We calculated the mean nearest-neighbour distance and surface energy of 11 films with (10-11) faces with rigid-ion Morse in LAMMPS and give the results in the table.

```
crystal,crystal structure,film,mean nearest-neighbour distance (Å),surface energy (J/m²)
ZnSnO3(10-11),R-3,8.8 Å,1.96,2.504
TiO2(10-11),P6_222,3.9 Å,1.82,1.071
MgGeO3(10-11),R-3,8.2 Å,1.82,1.931
Al2O3(10-11),R-3c,9.9 Å,1.75,3.180
TiNiO3(10-11),R-3,8.4 Å,1.86,1.770
Sc2O3(10-11),R-3c,8.9 Å,2.04,2.121
MgSiO3(10-11),R-3,8.0 Å,1.69,1.697
TiZnO3(10-11),R-3,12.5 Å,1.87,1.657
ZrGe2O6(10-11),P-31m,12.4 Å,1.86,1.963
ZnGeO3(10-11),R-3,4.1 Å,1.87,1.221
CaSnO3(10-11),R-3,13.6 Å,2.06,1.654
```

Knowing the mean nearest-neighbour distance of a crystal in this set says little about its surface energy.